For each of the 7 crystals of space group P-6m2 below, the lattice parameter a and refractive index at 589 nm were calculated with r2SCAN, using VASP 6.6.1.

```
crystal    a (Å)  refractive index at 589 nm
Ba2Cu2AsP  4.269                       3.703
Ca2Cu2AsP  4.091                       5.054
Cd2Cu2AsP  4.014                       3.318
Mg2Cu2AsP  3.982                       4.061
Mg5HgO6    3.587                       1.835
Mg5CdO6    3.578                       1.846
Mg5ZnO6    3.477                       1.746
```

The refractive index at 589 nm ranges from 1.746 for Mg5ZnO6 to 5.054 for Ca2Cu2AsP. Crystals with a higher refractive index at 589 nm generally have a larger lattice parameter a as well, though not without exception. Ca2Cu2AsP does not follow this pattern: its refractive index at 589 nm is higher than that of Ba2Cu2AsP (5.054 against 3.703), yet its lattice parameter a is smaller (4.091 Å against 4.269 Å). Splitting the table, the 3 crystals that contain oxygen give a mean refractive index at 589 nm of 1.809, while the others give 4.034.